**Table of density, mean nearest-neighbour distance and formation energy for crystals of space group Cm**

Here are 16 crystals of space group Cm. The columns show density, mean nearest-neighbour distance and formation energy. These are calculated values. The method is PET-OMat-S, and the program is UPET 0.3.1. The mean atomic mass is known from the formula alone. The calculations do not produce it.

```
crystal        density (g/cm³)  mean nearest-neighbour distance (Å)  formation energy (eV/atom)  mean atomic mass (u)
Ge2BiSbTe5                 6.2                                2.845                      −0.096                 123.8
PtTeS                      8.7                                2.521                      −0.230                 118.2
IrTeS                      9.3                                2.477                      −0.249                 117.3
Al6Pt6W                   11.9                                2.544                      −0.635                 116.6
Si3Pb5C2                   7.9                                2.362                       0.472                 114.4
Ga4BiSb3                   5.7                                2.704                      −0.088                 106.6
GaIn4Sb2As3                5.3                                2.651                      −0.186                  99.7
TiTa2Co8Ir                12.1                                2.545                      −0.295                  89.5
CoNi2Pt4IrSi8             10.1                                2.369                      −0.607                  85.8
Pt2Sn2SeS7                 5.5                                2.446                      −0.397                  77.6
Ge2BiSbS5                  4.7                                2.526                      −0.235                  70.7
Si5GeSn2                   3.9                                2.462                       0.127                  56.3
Al3In5N8                   5.8                                1.988                      −0.482                  47.9
Ga2PN                      4.8                                2.085                      −0.299                  46.1
Al3Ga2In3N8                5.5                                1.964                      −0.580                  42.3
AlB3SbN3                   3.7                                1.683                      −0.387                  27.9
```

Among these crystals, Ge2BiSbTe5 has the largest mean nearest-neighbour distance. AlB3SbN3 has the smallest one. There is a trend here. Where the mean atomic mass is higher, the mean nearest-neighbour distance is mostly larger as well. Not every pair fits. Si3Pb5C2 has the higher mean atomic mass, 114.4 u compared with 70.7 u for Ge2BiSbS5. Its mean nearest-neighbour distance, 2.362 Å, is smaller than the 2.526 Å of Ge2BiSbS5.